## Computed values for crystals that contain oxygen: band gaps

The table below gives the band gaps of 9 crystals that contain oxygen, calculated with PBE0@PBE in GPAW. The structures used had previously been relaxed with PBEsol. The mean atomic mass is not a calculated result but follows from the formula.

\begin{tabular}{lrr}
\hline
crystal & mean atomic mass (u) & band gap (eV) \\
\hline
Zr3HfO8 (P-4m2) & 48.35 & 6.88 \\
SiGe3O8 (C2) & 31.16 & 6.46 \\
SrCaHf2O6 (Amm2) & 58.07 & 6.43 \\
Zr4HfO10 (I4/m) & 46.89 & 6.17 \\
AlGaO3 (R-3c) & 28.94 & 5.48 \\
Ba4Zr3SnO12 (P4/mmm) & 56.68 & 5.21 \\
LiO (P6\_3/mmc) & 11.47 & 5.21 \\
LuNbO4 (P-4m2) & 55.31 & 4.65 \\
MgAs2O6 (P-42\_1m) & 30.02 & 2.49 \\
\hline
\end{tabular}

At 6.88 eV, the band gap of Zr3HfO8 is the largest in the table. The band gap of MgAs2O6, at 2.49 eV, is the smallest. Judged from this table, mean atomic mass and band gap are not related in any obvious manner. Taking the 3 crystals that contain hafnium separately gives a mean band gap of 6.49 eV, while the remaining crystals average 4.92 eV.